The table lists the calculated band gap, mean nearest-neighbour distance and formation energy of 12 crystals that contain gallium, obtained at the PBE+D3(BJ) level with GPAW. Unlike the other columns, the mean atomic mass required no calculation beyond the formula.

| crystal | structure | band gap (eV) | mean nearest-neighbour distance (Å) | formation energy (eV/atom) | mean atomic mass (u) |
|---|---|---|---|---|---|
| Li5GaTeN2 | P4/mmm | 0.410 | 2.086 | -0.4757 | 29 |
| GaN | NiAs type | 1.143 | 2.146 | -0.0135 | 42 |
| Al3GaP4 | P-43m | 1.642 | 2.364 | -0.5361 | 34 |
| ScGaCl6 | R3 | 3.236 | 2.405 | -1.7396 | 41 |
| GaHgS2 | P-6m2 | 0.000 | 2.446 | -0.2686 | 84 |
| Ga4TeSe3 | P2/m | 0.565 | 2.489 | -0.4888 | 80 |
| GaInAs2 | P3m1 | 0.000 | 2.516 | -0.2072 | 84 |
| Ga2In2TeSe3 | Pm | 0.291 | 2.547 | -0.4429 | 92 |
| Ga7InTe8 | P3m1 | 0.214 | 2.596 | -0.3023 | 101 |
| GaIn3Te2Se2 | Cm | 0.220 | 2.652 | -0.3656 | 103 |
| GaAuTe2 | P-6m2 | 0.000 | 2.724 | 0.1045 | 130 |
| GaBiI | P-3m1 | 0.000 | 2.959 | -0.2113 | 135 |

The mean nearest-neighbour distance ranged from 2.086 Å for Li5GaTeN2 to 2.959 Å for GaBiI. Broadly, the crystals with the larger mean nearest-neighbour distances were also those with the higher mean atomic masses. One exception was Al3GaP4 compared with GaN. Its mean nearest-neighbour distance was larger, at 2.364 Å versus 2.146 Å, but its mean atomic mass, at 34 u, was lower than the 42 u of GaN.